Calculated volume per atom and band gap of crystals of space group P2_12_12

Below are calculated volume per atom and band gap for 11 crystals of space group P2_12_12. The method throughout is PBE, and the code is VASP. No calculation is needed for the mean atomic mass: it follows from the chemical formula.

```
crystal	volume per atom (Å³)	mean atomic mass (u)	band gap (eV)
FeRuSb4	21.014	107.3	0.000
WMoC	12.586	97.3	0.000
HfSnO4	12.384	60.2	2.803
LuSbO4	12.902	60.1	1.489
ZrHfO4	12.575	55.6	4.321
HfTiO4	11.450	48.4	2.612
ZrTiS4	21.107	44.6	0.597
GeSnO4	10.931	42.6	1.031
ZrGeO4	11.133	38.0	2.870
ZrTiO4	11.625	33.8	2.664
ZrSiO4	10.292	30.6	3.061
```

Of all the entries, ZrTiS4 has the largest volume per atom, at 21.107 Å³, and ZrSiO4 has the smallest, at 10.292 Å³. If you sort by mean atomic mass, you will see the volume per atom climb along with it for most of the crystals, though not for every one.

Take HfSnO4 (mean atomic mass 60.2 u, volume per atom 12.384 Å³) and ZrTiS4 (mean atomic mass 44.6 u, volume per atom 21.107 Å³). The first has the higher mean atomic mass, but its volume per atom is smaller, which goes against the trend. We see the same kind of break with GeSnO4 and ZrTiO4 too. For mean atomic mass, GeSnO4 has 42.6 u and ZrTiO4 has 33.8 u, so the mean atomic mass of GeSnO4 is higher. For volume per atom, however, GeSnO4 has 10.931 Å³ and ZrTiO4 has 11.625 Å³, which means the volume per atom of GeSnO4 is smaller. Split the table in two: the 8 crystals that contain oxygen average 11.662 Å³ in volume per atom, and the rest average 18.236 Å³. Band gaps calculated with PBE are usually smaller than measured ones.